# Results for crystals of space group P4/nmm that contain antimony: lattice parameter c, minimum optical phonon frequency, band gap and mean nearest-neighbour distance

The table lists the lattice parameter c, minimum optical phonon frequency, band gap and mean nearest-neighbour distance of 12 crystals of space group P4/nmm that contain antimony, calculated with PBEsol in GPAW 26.7.0.

```json
[
  {"crystal": "CsCdSb", "c (Å)": 8.85, "min. optical phonon at Γ (cm⁻¹)": 23, "band gap (eV)": 0.0, "mean nearest-neighbour distance (Å)": 3.2072},
  {"crystal": "LiBeSb", "c (Å)": 6.51, "min. optical phonon at Γ (cm⁻¹)": 24, "band gap (eV)": 0.6, "mean nearest-neighbour distance (Å)": 2.6316},
  {"crystal": "KMgSb", "c (Å)": 8.17, "min. optical phonon at Γ (cm⁻¹)": 76, "band gap (eV)": 1.3, "mean nearest-neighbour distance (Å)": 3.1330},
  {"crystal": "SrCdSbF", "c (Å)": 9.37, "min. optical phonon at Γ (cm⁻¹)": 56, "band gap (eV)": 0.7, "mean nearest-neighbour distance (Å)": 2.7098},
  {"crystal": "RbCdSb", "c (Å)": 8.43, "min. optical phonon at Γ (cm⁻¹)": 38, "band gap (eV)": 0.0, "mean nearest-neighbour distance (Å)": 3.1731},
  {"crystal": "CaLiSb", "c (Å)": 7.29, "min. optical phonon at Γ (cm⁻¹)": 78, "band gap (eV)": 0.7, "mean nearest-neighbour distance (Å)": 2.9385},
  {"crystal": "NaMgSb", "c (Å)": 7.62, "min. optical phonon at Γ (cm⁻¹)": 78, "band gap (eV)": 1.0, "mean nearest-neighbour distance (Å)": 2.9738},
  {"crystal": "NaSnSb", "c (Å)": 6.59, "min. optical phonon at Γ (cm⁻¹)": 46, "band gap (eV)": 0.0, "mean nearest-neighbour distance (Å)": 3.0529},
  {"crystal": "KCdSb", "c (Å)": 8.14, "min. optical phonon at Γ (cm⁻¹)": 34, "band gap (eV)": 0.0, "mean nearest-neighbour distance (Å)": 3.1362},
  {"crystal": "BaCdSbF", "c (Å)": 9.65, "min. optical phonon at Γ (cm⁻¹)": 38, "band gap (eV)": 0.3, "mean nearest-neighbour distance (Å)": 2.7847},
  {"crystal": "RbMgSb", "c (Å)": 8.45, "min. optical phonon at Γ (cm⁻¹)": 63, "band gap (eV)": 1.1, "mean nearest-neighbour distance (Å)": 3.1715},
  {"crystal": "CsMgSb", "c (Å)": 8.82, "min. optical phonon at Γ (cm⁻¹)": 52, "band gap (eV)": 0.8, "mean nearest-neighbour distance (Å)": 3.2093}
]
```

The minimum optical phonon frequency decreases step by step along NaMgSb 78 cm⁻¹, KMgSb 76 cm⁻¹, RbMgSb 63 cm⁻¹, CsMgSb 52 cm⁻¹, where only one element changes down a group. Crystals with a higher minimum optical phonon frequency mostly have a larger band gap as well.

Compare NaSnSb with LiBeSb: the minimum optical phonon frequency is 46 cm⁻¹ against 24 cm⁻¹, while the band gap is 0.0 eV against 0.6 eV, so NaSnSb has the smaller band gap despite the higher minimum optical phonon frequency. CaLiSb and RbMgSb form a further exception. The minimum optical phonon frequency of CaLiSb, 78 cm⁻¹, is higher than the 63 cm⁻¹ of RbMgSb, but its band gap, 0.7 eV, is smaller than the 1.1 eV of RbMgSb. The 4 crystals that contain magnesium have a mean minimum optical phonon frequency of 67 cm⁻¹, the others one of 42 cm⁻¹. Calculations with PBEsol usually underestimate band gaps relative to measurement.